Films that contain aluminium compared by electron affinity, ionisation energy and band gap

The electron affinity, ionisation energy and band gap of 10 films that contain aluminium were calculated with VASP at the HSE06 level and are collected in the table. Relaxation of the structures had been done with PBEsol ahead of these runs.

```
crystal          crystal structure                    film  electron affinity (eV)  ionisation energy (eV)  band gap (eV)
ScZnAlO4(11-20)                R3m                   8.0 Å                    2.23                   6.992           4.77
Al5GaN6(10-10)                   –  9 Å, Al at the surface                    2.59                   6.678           4.09
ScAlSi2O7(001)                   –  9 Å, Sc at the surface                    1.17                   4.363           3.20
AlP(11-20)                wurtzite                   7.7 Å                    3.75                   6.362           2.61
ZnAlPS(11-20)                    –  13 Å, P at the surface                    3.82                   6.389           2.57
AlGaPN(11-20)                 P3m1                   6.9 Å                    3.30                   5.691           2.39
AlAs(110)              zinc blende                  18.1 Å                    4.20                   5.811           1.62
Al4AsP3(11-20)                 R3m                   9.8 Å                    4.50                   6.052           1.56
Al2GaSb3(11-20)               P3m1                   8.7 Å                    3.93                   5.181           1.25
Al4GaAs5(100)                  I-4                  13.5 Å                    4.20                   5.296           1.09
```

On the whole, the electron affinity is smaller where the band gap is larger. The tendency does not hold for AlAs(110) against Al2GaSb3(11-20): the band gap is larger for AlAs(110) (1.62 eV against 1.25 eV), whereas its electron affinity is larger (4.20 eV against 3.93 eV).